**Summary of calculated substitution energy, distance to the site's neighbours and change in volume per atom in tin-doped crystals**

Here we summarize PET-OMat-S calculations in UPET 0.3.1 of the substitution energy, distance to the site's neighbours and change in volume per atom for 11 tin-doped crystals.

```
crystal	crystal structure	defect	substitution energy (eV)	mean distance to neighbours (Å)	change in volume (%)
YScInN3	Imm2	Sn-doped, cell of 30 atoms	0.5	2.32	-0.14
In2O3	R-3c	Sn-doped, cell of 30 atoms	0.3	2.15	0.38
Sc2O3	C2/m	Sn-doped, cell of 30 atoms	5.9	2.11	0.66
GaP	I-4m2	Sn-doped, +2.4% biaxial strain in the (001) plane, cell of 32 atoms	1.1	2.53	0.99
Ta2O5	Cmmm	Sn-doped, cell of 28 atoms	5.9	2.07	1.01
Al3AsP2	Imm2	Sn-doped, cell of 30 atoms	1.4	2.58	1.33
MgSe	zinc blende	Sn-doped, cell of 54 atoms	2.5	2.86	1.39
Hf3Ge2	P4/mbm	Sn-doped, cell of 30 atoms	1.2	2.88	1.56
WSiGe	I4mm	Sn-doped, cell of 27 atoms	1.2	2.76	1.86
AlFeCo2	Heusler	Sn-doped, cell of 32 atoms	1.5	2.55	2.15
ZrTiPt2Si2	Pmn2_1	Sn-doped, cell of 24 atoms	1.7	2.77	2.91
```

There is a tendency for the distance to the site's neighbours and the change in volume per atom to rise together, so a larger distance to the site's neighbours usually comes with a larger change in volume per atom. The trend does not hold for Sn-doped YScInN3 and Sn-doped Ta2O5. With 2.32 Å against 2.07 Å, Sn-doped YScInN3 has the larger distance to the site's neighbours, and still its change in volume per atom, at -0.14 %, is smaller than that of Sn-doped Ta2O5, at 1.01 %.

Taking only the 3 crystals that contain oxygen, the mean distance to the site's neighbours is 2.11 Å. The remaining crystals average 2.66 Å. The distance to the site's neighbours is largest for Sn-doped Hf3Ge2, with 2.88 Å, and smallest for Sn-doped Ta2O5, with 2.07 Å. The defects are neutral, and their energies are for atoms exchanged with the pure elements.